### Calculated elastic constant C12 and mean nearest-neighbour distance of crystals of space group P4/mmm

Below, 17 crystals of space group P4/mmm are listed together with their elastic constant C12 and mean nearest-neighbour distance. All values were obtained from calculations with EAM in LAMMPS 22 Jul 2025.

| crystal | C12 (GPa) | mean nearest-neighbour distance (Å) |
|---|---|---|
| Fe2Co2NiPd | 156.71 | 2.4653 |
| AlFe2Co3 | 141.83 | 2.4619 |
| FeCo2Pt3 | 159.12 | 2.6129 |
| CoNi9Pt2 | 173.41 | 2.4994 |
| Co3NiCu4 | 60.85 | 2.5162 |
| Fe4CoNi2Cu | 42.16 | 2.5225 |
| FeCoNi2 | 144.67 | 2.5047 |
| Co7Pd6Pt | 120.01 | 2.6322 |
| Fe5Co2Pd3 | 119.07 | 2.5322 |
| Ta2Al5Cu | 166.59 | 2.6686 |
| Fe8Co7Ni | 164.01 | 2.4548 |
| Fe2CoPt5 | 171.95 | 2.6416 |
| Fe2NiCu | 43.99 | 2.5201 |
| Fe5Pd4Pt | 110.80 | 2.6362 |
| Al4CuPt | 99.54 | 2.5541 |
| Fe2CoNi4Pd | 70.55 | 2.5160 |
| Fe3Co4Ni5 | 143.81 | 2.5057 |

Within this set, the elastic constant C12 gives no clear indication of the mean nearest-neighbour distance. The elastic constant C12 ranges from 42.16 GPa for Fe4CoNi2Cu to 173.41 GPa for CoNi9Pt2.